Calculations with PBEsol, performed in the unnamed code, provide the longitudinal speed of sound, volume per atom and net spin moment per atom of the 9 crystals of four elements gathered in the following table.

```
crystal     structure  longitudinal speed of sound (km/s)  volume per atom (Å³)  net moment per atom (μB)
MnCoIrSi        F-43m                                5.70                  12.1                       1.2
ZnFe2Co4Si     P4/mmm                                6.56                  10.8                       1.2
MnAlFeNi        F-43m                                6.90                  11.3                       1.0
MnH4Cl2O2        C2/m                                3.51                  12.8                       0.6
FeH4Cl2O2        C2/m                                3.75                  11.9                       0.4
TiCrCN         P4/mmm                                9.19                   8.9                       0.3
CaCoNiSn2       I-4m2                                4.02                  19.7                       0.2
ZrNbV2N4       P4/mmm                                8.27                  10.0                       0.1
Ba2CuTeO6      I4/mmm                                4.60                  13.3                       0.1
```

- In most cases, a crystal with a larger volume per atom than another has a lower longitudinal speed of sound.
- An example of an exception is provided by CaCoNiSn2 and MnH4Cl2O2. The volume per atom is larger for CaCoNiSn2 (19.7 Å³) than for MnH4Cl2O2 (12.8 Å³), but the longitudinal speed of sound is higher for CaCoNiSn2, at 4.02 km/s against 3.51 km/s.
- The mean longitudinal speed of sound is 3.95 km/s among the 3 crystals that contain oxygen and 6.77 km/s among the remaining ones.